## Volume per atom, maximum zone-centre phonon frequency without LO shift and minimum optical phonon frequency across crystals of three elements

Computed with LDA (GPAW): volume per atom, maximum zone-centre phonon frequency without LO shift and minimum optical phonon frequency for 17 crystals of three elements. Mean atomic masses are from the formulas, not from the runs.

| crystal | structure | volume per atom (Å³) | max. phonon at Γ, no LO shift (cm⁻¹) | mean atomic mass (u) | min. optical phonon at Γ (cm⁻¹) |
|---|---|---|---|---|---|
| TiGaAu2 | Heusler | 15.94 | 170.0 | 128 | 91.2 |
| CrMoS4 | P-6m2 | 16.02 | 510.4 | 46 | 38.9 |
| NaCdP | P6_3mc | 23.87 | 291.6 | 55 | 31.8 |
| W2MoSi6 | C222 | 13.09 | 426.2 | 70 | 157.9 |
| LaPtBi | half-Heusler | 26.34 | 138.1 | 181 | 91.2 |
| LiAlSn | half-Heusler | 21.00 | 287.4 | 51 | 265.1 |
| LiBeAs | P4/nmm | 13.78 | 571.6 | 30 | 113.8 |
| TaSiC2 | P3m1 | 11.94 | 738.8 | 58 | 142.2 |
| SrAgP | P6_3/mmc | 21.83 | 261.7 | 75 | 80.9 |
| Al2SeS | P-6m2 | 22.29 | 481.7 | 41 | 24.6 |
| LiZnSb | half-Heusler | 19.96 | 302.7 | 65 | 159.5 |
| TiTaSi2 | Pmmm | 14.52 | 404.8 | 71 | -61.8 |
| ZrHfS4 | P-3m1 | 20.86 | 344.9 | 66 | 29.3 |
| BaTiO3 | cubic perovskite | 12.29 | 477.8 | 47 | -154.9 |
| CsSnF3 | cubic perovskite | 19.74 | 125.7 | 62 | -182.2 |
| LiInSe2 | P3m1 | 24.64 | 416.9 | 70 | 36.6 |
| Sc3TlC | Pm-3m | 17.60 | 466.4 | 70 | 119.9 |

Here the minimum optical phonon frequency and the volume per atom look unrelated.

Where the table lists a negative frequency, read it as imaginary. The structure is then not stable in this form.